### Crystals of two elements: calculated elastic constant C44, longitudinal speed of sound and minimum direct gap

In the table below are the elastic constant C44, longitudinal speed of sound and minimum direct gap of 15 crystals of two elements. These values were not taken from elsewhere but calculated by us with rev-vdW-DF2 in CP2K.

| crystal | C44 (GPa) | longitudinal speed of sound (km/s) | minimum direct gap (eV) |
|---|---|---|---|
| AgCl (zinc blende) | 1 | 2.788 | 1.084 |
| CsF (rock salt) | 8 | 2.974 | 5.563 |
| CuCl (zinc blende) | 8 | 3.898 | 0.305 |
| LiCl (zinc blende) | 13 | 4.552 | 5.833 |
| AlSb (zinc blende) | 37 | 4.627 | 1.305 |
| KF (rock salt) | 13 | 4.788 | 6.044 |
| AlAs (zinc blende) | 52 | 5.802 | 1.887 |
| SrO (rock salt) | 56 | 5.850 | 3.489 |
| BSb (zinc blende) | 102 | 5.917 | 2.646 |
| CeO2 (fluorite) | 45 | 6.078 | 1.950 |
| GaN (zinc blende) | 144 | 7.220 | 1.415 |
| RuS2 (Pa-3) | 101 | 7.570 | 0.727 |
| BAs (zinc blende) | 144 | 7.601 | 3.305 |
| NbN (I4_1md) | 210 | 8.829 | 0.653 |
| BP (zinc blende) | 186 | 11.290 | 3.483 |

Among these crystals, NbN has the highest elastic constant C44, at 210 GPa, while AgCl has the lowest, at 1 GPa. As the longitudinal speed of sound becomes higher, the elastic constant C44 generally becomes higher as well, though a few crystals may depart from this pattern. Against this trend, CeO2 combines a higher longitudinal speed of sound than SrO (6.078 km/s versus 5.850 km/s) with an elastic constant C44 that is lower (45 GPa versus 56 GPa). Along BP 186 GPa, BAs 144 GPa, BSb 102 GPa, where only one element is replaced by the next one down its group, each step brings a drop in the elastic constant C44. The mean elastic constant C44 of the 3 crystals that contain boron is 144 GPa. The crystals that remain have a mean elastic constant C44 of 57 GPa.